Below are 15 crystals that contain selenium with their density, volume per atom and band gap, all calculated with r2SCAN using the unnamed code.

```
crystal      structure  density (g/cm³)  volume per atom (Å³)  band gap (eV)
NbSe           WC type             8.00                 17.85           0.00
ZrHfSe4           R-3m             7.26                 22.32           0.00
PdPt3Te7Se          P1             9.62                 23.94           0.00
Mg2Cd2Te3Se       Pmmm             5.86                 26.05           0.00
Hg4SeS3           Pmm2             7.55                 26.88           0.00
PdSe2             Pnnm             7.04                 20.79           0.00
NaLiSb2Se4        Pmm2             4.93                 24.80           0.34
Zn2HgTe2Se        P3m1             6.39                 28.80           0.47
Hg4GeSnSe8          C2             6.85                 28.13           0.70
BaSe3          P-42_1m             5.36                 28.97           1.33
In2CdSe4           I-4             5.31                 29.39           1.46
Mg2ZnCdSe4        P3m1             4.32                 26.04           1.88
K2Li2GeSe4        Fddd             3.32                 26.75           1.92
KNaH2SeS            Pm             2.16                 22.48           3.20
Si3GeSeN4O          P1             3.92                 13.03           4.20
```

Split the table: 3 crystals contain germanium, with a mean band gap of 2.27 eV. The others average 0.72 eV. Where the density is higher, the band gap tends to be smaller. The tendency does not hold for Hg4GeSnSe8 against Mg2Cd2Te3Se. With a density of 6.85 g/cm³ against 5.86 g/cm³, Hg4GeSnSe8 still has a band gap of 0.70 eV, which is larger than the 0.00 eV of Mg2Cd2Te3Se. Likewise, BaSe3 has a higher density than NaLiSb2Se4, 5.36 g/cm³ compared with 4.93 g/cm³, and still its band gap is larger, 1.33 eV compared with 0.34 eV.